Table of band gaps for crystals of four elements

For 8 crystals of four elements, the band gaps were calculated with r2SCAN in VASP and are given in the table. The crystal structures were relaxed with LDA before these calculations. Unlike the other values, the mean atomic mass is obtained from the formula alone.

| crystal | mean atomic mass (u) | band gap (eV) |
|---|---|---|
| Ba2TaRuO6 (P4/mmm) | 65.3 | 0.000 |
| In4Sb2AsN (R3m) | 99.0 | 0.000 |
| CsLuCuO3 (Imm2) | 69.9 | 0.000 |
| Y6GaPbC2 (P4/mmm) | 83.4 | 0.000 |
| La2TiRuO6 (Fm-3m) | 52.3 | 0.479 |
| ZrTiPb2O6 (Amm2) | 64.9 | 2.599 |
| NaLaZr2O6 (Fm-3m) | 44.0 | 3.286 |
| LaYSc2O6 (P-3m1) | 41.4 | 3.798 |

A tendency is seen for the mean atomic mass to be lower in crystals whose band gap is larger. ZrTiPb2O6 does not follow this tendency. Compared with La2TiRuO6, it has the larger band gap (2.599 eV against 0.479 eV), but the higher mean atomic mass (64.9 u against 52.3 u).